Tabulated formation energy, lattice parameter a and band gap of crystals of space group P4mm

Calculations with AM05 in Quantum ESPRESSO provided the formation energy, lattice parameter a and band gap of 7 crystals of space group P4mm, which are listed in the table below.

| crystal | formation energy (eV/atom) | a (Å) | band gap (eV) |
|---|---|---|---|
| BaTiS3 | -1.605 | 4.7622 | 0.00 |
| BaTiSe3 | -1.421 | 4.9907 | 0.00 |
| KNbO3 | -2.490 | 3.9679 | 1.56 |
| LiNbO3 | -2.480 | 3.9025 | 1.89 |
| NaNbO3 | -2.452 | 3.9235 | 1.70 |
| CsNbO3 | -2.422 | 3.8223 | 1.60 |
| BaTiO3 | -3.098 | 3.9655 | 1.83 |

A crystal with a larger lattice parameter a usually has a smaller band gap, with some exceptions. The trend does not hold for BaTiO3 and CsNbO3. Although the lattice parameter a of BaTiO3 is larger, at 3.9655 Å compared with 3.8223 Å, its band gap is larger: 1.83 eV against 1.60 eV. Splitting the table by whether the crystals contain niobium gives a mean band gap of 1.69 eV for those 4 and 0.61 eV for the rest.